Below are 9 films with (10-10) faces with their ionisation energy and electron affinity, each calculated in VASP using LDA.

| crystal | crystal structure | film | ionisation energy (eV) | electron affinity (eV) |
|---|---|---|---|---|
| GaAs(10-10) | wurtzite | 6.9 Å | 5.1 | 4.093 |
| AlN(10-10) | wurtzite | 8.0 Å | 5.9 | 3.294 |
| Ga3As2N(10-10) | – | 10 Å, N at the surface | 5.0 | 4.857 |
| InP(10-10) | wurtzite | 3.6 Å | 5.4 | 3.733 |
| GeSn(10-10) | wurtzite | 11.1 Å, H-capped | 4.5 | 3.961 |
| K2BrCl(10-10) | R-3m | 5.1 Å | 5.7 | 1.893 |
| CdO(10-10) | wurtzite | 6.2 Å | 6.2 | 5.622 |
| Cd3TeSe2(10-10) | – | 11 Å, Te at the surface | 5.2 | 4.506 |
| SiC(10-10) | wurtzite | 8.0 Å, H-capped | 5.1 | 2.338 |

Knowing the ionisation energy of a crystal here says little about its electron affinity. The ionisation energy ranges from 4.5 eV for GeSn(10-10) to 6.2 eV for CdO(10-10).